The table below lists the maximum shift of a host atom and outward shift of the neighbours of 8 silicon vacancies in crystals that contain carbon. All values were calculated with MACE-MPA-0+D3(BJ) in MACE.

| crystal | crystal structure | defect | max. shift of a host atom (Å) | mean outward shift of neighbours (Å) |
|---|---|---|---|---|
| Si6GeC5 | P31m | Si vacancy (site 1 of 3), cell of 35 atoms | 1.656 | 0.0 |
| SiSnC2 | P3m1 | Si vacancy (site 2 of 2), cell of 31 atoms | 0.903 | 0.5 |
| ZrSiC2 | R3m | Si vacancy, cell of 27 atoms | 0.742 | 0.6 |
| Si2CO6 | C2 | Si vacancy, cell of 35 atoms | 0.386 | -0.1 |
| Si4SnC5 | P3m1 | Si vacancy (site 2 of 4), cell of 29 atoms | 0.298 | 0.3 |
| Si2SnC3 | P3m1 | Si vacancy (site 2 of 2), cell of 23 atoms | 0.186 | 0.2 |
| SiC | P6_3mc | Si vacancy (site 1 of 2), +1.2% biaxial strain in the (0001) plane, cell of 31 atoms | 0.162 | 0.2 |
| Si5SnC6 | P3m1 | Si vacancy (site 1 of 5), cell of 47 atoms | 0.127 | 0.1 |

The largest maximum shift of a host atom in the table belongs to the Si vacancy in Si6GeC5, with 1.656 Å, and the smallest maximum shift of a host atom to the Si vacancy in Si5SnC6, with 0.127 Å. The outward shift of the neighbours does not follow the maximum shift of a host atom in any obvious way here.